For 10 crystals that contain gallium I ran PBEsol calculations in VASP. The table shows the resulting shear modulus and longitudinal speed of sound. The mean atomic mass in the table is taken from the formula and is not a calculation result.

| crystal | shear modulus (GPa) | mean atomic mass (u) | longitudinal speed of sound (km/s) |
|---|---|---|---|
| Cs2LiGaH6 (P-3m1) | 14.79 | 34.9 | 3.28 |
| LiGa2CuTe4 (I-4) | 18.51 | 90.0 | 3.52 |
| GaInPt (half-Heusler) | 23.39 | 126.5 | 3.69 |
| Ga3In2Sb5 (Imm2) | 25.68 | 104.8 | 3.81 |
| Ga4SbAs3 (P6_3mc) | 37.94 | 78.2 | 4.59 |
| GaIn2P3 (P3m1) | 36.61 | 65.4 | 5.10 |
| Y2ScGaN4 (P-42m) | 32.33 | 43.6 | 6.06 |
| GaInBP3 (Imm2) | 52.48 | 48.0 | 6.17 |
| Ga2BP3 (P3m1) | 65.28 | 40.5 | 6.91 |
| YAl2Ga2InN6 (P1) | 76.87 | 40.1 | 7.14 |

Crystals with a higher shear modulus mostly have a higher longitudinal speed of sound as well, though not in every case. It doesn't hold for every pair. For Ga4SbAs3 I get a shear modulus of 37.94 GPa and a longitudinal speed of sound of 4.59 km/s, for Y2ScGaN4 a shear modulus of 32.33 GPa and a longitudinal speed of sound of 6.06 km/s, so Ga4SbAs3 has the higher shear modulus but its longitudinal speed of sound is lower.